Densities of states near the Fermi level of crystals of three elements

For 17 crystals of three elements, the densities of states near the Fermi level were calculated with PBEsol, using Elk. The results are gathered in the table below. Before these calculations, the structures had been relaxed with another method, r2SCAN. The mean atomic mass follows from the formula alone, so it is not among the calculated results.

```
crystal          structure  mean atomic mass (u)  DOS within 0.2 eV of the Fermi level (states/eV per atom)
LiLa2Rh2            P4/mbm                 98.12                                                      0.753
YInPt                P-62m                132.94                                                      0.685
TaWC2                 Pmm2                 97.20                                                      0.616
Ti3NbSi4              Pmmm                 43.61                                                      0.606
BeCu3Te4             P-43m                 88.76                                                      0.602
W2GeC             P6_3/mmc                113.08                                                      0.477
Au2SnBi              P-6m2                180.41                                                      0.451
AlWMo2            P4_2/mmc                100.68                                                      0.448
LaTiO3    cubic perovskite                 46.95                                                      0.410
HfTiAl4              F-43m                 55.71                                                      0.394
Ti5CN4                I4/m                 30.74                                                      0.394
CaPd2P2             I4/mmm                 62.97                                                      0.373
TiNbGe4               F222                 71.88                                                      0.343
CuAu3Sn4              P2/m                141.16                                                      0.340
Zr2InC            P6_3/mmc                 77.32                                                      0.291
Pt3IrSi4                Pm                111.22                                                      0.238
Ag2PdH4             I4/mmm                 46.60                                                      0.051
```

The density of states near the Fermi level of LiLa2Rh2, 0.753 states/eV per atom, is the highest in the table, while that of Ag2PdH4, 0.051 states/eV per atom, is the lowest. No clear connection between the density of states near the Fermi level and the mean atomic mass can be seen among the crystals listed. Au2SnBi and AlWMo2 have nearly the same density of states near the Fermi level (0.451 states/eV per atom and 0.448 states/eV per atom), but clearly different mean atomic masses: 180.41 u and 100.68 u.